This table gives lattice parameter a and density for 8 crystals of the CsCl type. None of these values are measured. They come from revPBE+D3(BJ) calculations carried out in VASP 6.6.1. Unlike the other columns, the mean atomic mass follows from the chemical formula and needs no calculation.

```
crystal	a (Å)	density (g/cm³)	mean atomic mass (u)
InPd	3.24	10.8	110.62
AlNi	2.84	6.2	42.84
WS	2.96	13.8	107.95
SnTe	3.77	7.7	123.16
TiAl	3.12	4.1	37.42
HgO	3.00	13.3	108.29
HoSe	3.55	9.1	121.95
AlRu	2.96	8.2	64.03
```

SnTe has the largest lattice parameter a in the table (3.77 Å), and AlNi the smallest (2.84 Å). Crystals with a larger lattice parameter a mostly have a higher mean atomic mass as well, though this is a tendency and not a strict rule. Compare TiAl with WS. Although TiAl has the larger lattice parameter a (3.12 Å versus 2.96 Å), its mean atomic mass of 37.42 u is lower than the 107.95 u of WS. The 3 crystals that contain aluminium have a mean lattice parameter a of 2.97 Å, compared with 3.30 Å for the others.